Minimum direct gaps for a set of crystals with the rock-salt structure

Calculated minimum direct gaps are given for 14 crystals with the rock-salt structure, using HSEsol as implemented in VASP. Prior to these calculations, the geometries were relaxed using PBEsol. Mean atomic masses follow directly from the chemical formulae and were not computed.

```
crystal  minimum direct gap (eV)  mean atomic mass (u)
PbSe                       0.629                   143
NaF                        8.392                    21
NaCl                       6.399                    29
LiCl                       7.781                    21
AlN                        7.093                    20
NaBr                       5.298                    51
NaH                        5.710                    12
MgO                        6.406                    20
NaI                        4.649                    75
BeO                       10.606                    13
PbS                        0.646                   120
SnSe                       0.183                    99
CsCl                       6.237                    84
ZnO                        3.820                    41
```

- In general, mean atomic mass falls as minimum direct gap rises in this set.
- This does not hold for NaF and NaH: NaF has the larger minimum direct gap (8.392 eV against 5.710 eV), but its mean atomic mass is higher (21 u against 12 u).
- We find the smallest minimum direct gap for SnSe, 0.183 eV, and the largest for BeO, 10.606 eV.
- Down the group in the series NaF 8.392 eV, NaCl 6.399 eV, NaBr 5.298 eV, NaI 4.649 eV, minimum direct gap falls at each step.